Crystals that contain sulfur compared by Young's modulus, minimum optical phonon frequency, density and mean nearest-neighbour distance

All values in the table are calculated. They cover the Young's modulus, minimum optical phonon frequency, density and mean nearest-neighbour distance of 8 crystals that contain sulfur and come from GFN1-xTB runs in tblite.

```
crystal           Young's modulus (GPa)  min. optical phonon at Γ (cm⁻¹)  density (g/cm³)  mean nearest-neighbour distance (Å)
ZrTi2MoS8 (C2/m)                  36.85                           -79.56             3.76                                 2.41
Ti2MoSnS8 (C2/m)                  54.26                           -81.04             4.16                                 2.36
Ti2NbMoS8 (C2/m)                  43.12                           -85.75             4.29                                 2.37
TiMoS4 (Pm)                       48.96                           117.07             4.32                                 2.41
TaWMo2S8 (P3m1)                   68.54                            13.69             6.49                                 2.44
VW3S8 (Pmm2)                      74.49                            20.09             7.20                                 2.38
TaW2MoS8 (P3m1)                   71.02                            11.86             7.28                                 2.43
TaW2MoS8 (Pmm2)                   78.62                            20.83             7.34                                 2.42
```

Crystals with a higher Young's modulus tend to have a higher density as well. Not every pair fits. Ti2MoSnS8 has a Young's modulus of 54.26 GPa and Ti2NbMoS8 one of 43.12 GPa, yet the density of Ti2MoSnS8 (4.16 g/cm³) is lower than that of Ti2NbMoS8 (4.29 g/cm³).

The mean Young's modulus is 45.80 GPa for the 4 crystals that contain titanium and 73.17 GPa for the others. TaW2MoS8 (Pmm2) has the highest Young's modulus in the table (78.62 GPa), and ZrTi2MoS8 the lowest Young's modulus (36.85 GPa).

Any imaginary phonon frequency is listed here as a negative number, and its presence means that this form of the structure is not stable.